# Maximum gap near the Fermi level and maximum shift of a host atom computed for oxygen vacancies in crystals that contain oxygen

This table contains calculated values of the maximum gap near the Fermi level and maximum shift of a host atom for 8 oxygen vacancies in crystals that contain oxygen. The calculations were made with PBEsol in Quantum ESPRESSO.

| crystal | crystal structure | defect | max. gap near the Fermi level (eV) | max. shift of a host atom (Å) |
|---|---|---|---|---|
| As2O5 | Fdd2 | O vacancy (site 3 of 3), cell of 27 atoms | 1.5 | 0.48 |
| RbNbO3 | Amm2 | O vacancy (next to 1 Nb), cell of 29 atoms | 1.7 | 0.39 |
| La2TaNbO8 | P2 | O vacancy (site 4 of 4), cell of 23 atoms | 2.7 | 0.28 |
| ZrHfSiGeO8 | I-4m2 | O vacancy (next to 1 Si), cell of 35 atoms | 2.4 | 0.24 |
| Ta2O5 | Cmmm | O vacancy (site 3 of 3), cell of 27 atoms | 1.2 | 0.20 |
| ZrTi3O8 | C222 | O vacancy (site 1 of 3), cell of 35 atoms | 2.3 | 0.17 |
| TiSi3O8 | Cmmm | O vacancy (site 3 of 3), cell of 23 atoms | 1.2 | 0.11 |
| Y2HfSiO7 | Cm | O vacancy (site 1 of 5), cell of 32 atoms | 3.0 | 0.07 |

No clear relation between the maximum gap near the Fermi level and the maximum shift of a host atom is seen in this table.